Calculated values of bulk modulus, Debye temperature and elastic constant C33 for crystals of space group P6_3/mmc

This table holds calculated values, not measured ones: the bulk modulus, Debye temperature and elastic constant C33 of 20 crystals of space group P6_3/mmc, obtained with SevenNet-l3i5 in SevenNet. Unlike the other columns, the mean atomic mass follows from the formula alone.

\begin{tabular}{lrrrr}
\hline
crystal & bulk modulus (GPa) & elastic Debye temperature (K) & mean atomic mass (u) & C33 (GPa) \\
\hline
SrLiAl & 22.5 & 251.1 & 40.51 & 28 \\
BaTiTe3 & 38.4 & 122.1 & 113.60 & 52 \\
GdAgPb & 59.7 & 168.2 & 157.44 & 63 \\
AlInS3 & 79.6 & 330.6 & 47.60 & 129 \\
TiAg3 & 104.2 & 220.6 & 92.87 & 173 \\
MgNi2Si & 112.4 & 455.6 & 42.44 & 144 \\
Al5Ni2 & 113.7 & 410.6 & 36.04 & 198 \\
YGaPt2 & 121.1 & 196.3 & 137.20 & 158 \\
Mg2GaInO5 & 133.5 & 474.4 & 34.79 & 216 \\
Mg4Ga2O7 & 135.5 & 520.9 & 26.82 & 228 \\
ScZn4InO7 & 135.6 & 424.8 & 41.02 & 218 \\
GaBiO3 & 148.7 & 333.8 & 65.34 & 194 \\
Zn2AlInO5 & 154.5 & 453.7 & 39.17 & 268 \\
Ta2Al3Ni & 155.2 & 387.0 & 83.59 & 319 \\
Ta2Al3Rh & 164.1 & 330.9 & 90.96 & 277 \\
Ti3AlN2 & 194.0 & 669.3 & 33.10 & 346 \\
Ta3Al3C5 & 208.4 & 446.4 & 62.17 & 285 \\
CoPdSi & 218.4 & 344.0 & 64.48 & 291 \\
NiPtSi & 234.9 & 295.9 & 93.95 & 229 \\
Fe2Re & 263.4 & 438.7 & 99.30 & 433 \\
\hline
\end{tabular}

As a tendency, the elastic constant C33 and the bulk modulus rise together in this table. Compare Ta2Al3Ni with NiPtSi. Although Ta2Al3Ni has the higher elastic constant C33, 319 GPa against 229 GPa, its bulk modulus of 155.2 GPa is lower than that of NiPtSi, 234.9 GPa. I find the highest bulk modulus for Fe2Re, 263.4 GPa, and the lowest for SrLiAl, 22.5 GPa. The elastic constant C33 of Mg4Ga2O7 (228 GPa) is close to that of NiPtSi (229 GPa). Their bulk moduli, however, differ clearly, at 135.5 GPa and 234.9 GPa.